## C-axis Drude plasma energy and lattice parameter c calculated for crystals of space group P6_3mc that contain germanium

This table reports the c-axis Drude plasma energy and lattice parameter c of 6 crystals of space group P6_3mc that contain germanium, calculated with PBEsol using VASP.

| crystal | c-axis Drude plasma energy (eV) | c (Å) |
|---|---|---|
| LiZnGe | 9.2 | 6.0920 |
| TaNiGe | 4.2 | 5.8815 |
| NbNiGe | 3.8 | 5.9022 |
| HfNiGe | 1.5 | 6.4004 |
| ZrNiGe | 1.5 | 6.4849 |
| LuAuGe | 1.3 | 7.0257 |

Of all entries, LuAuGe has the lowest c-axis Drude plasma energy at 1.3 eV, whereas LiZnGe reaches 9.2 eV, the highest c-axis Drude plasma energy listed. There is a general tendency for the c-axis Drude plasma energy to be lower where the lattice parameter c is larger. One deviation concerns LiZnGe and TaNiGe, where the lattice parameter c is larger for LiZnGe (6.0920 Å, compared with 5.8815 Å for TaNiGe) but the c-axis Drude plasma energy of LiZnGe (9.2 eV) is higher than that of TaNiGe (4.2 eV).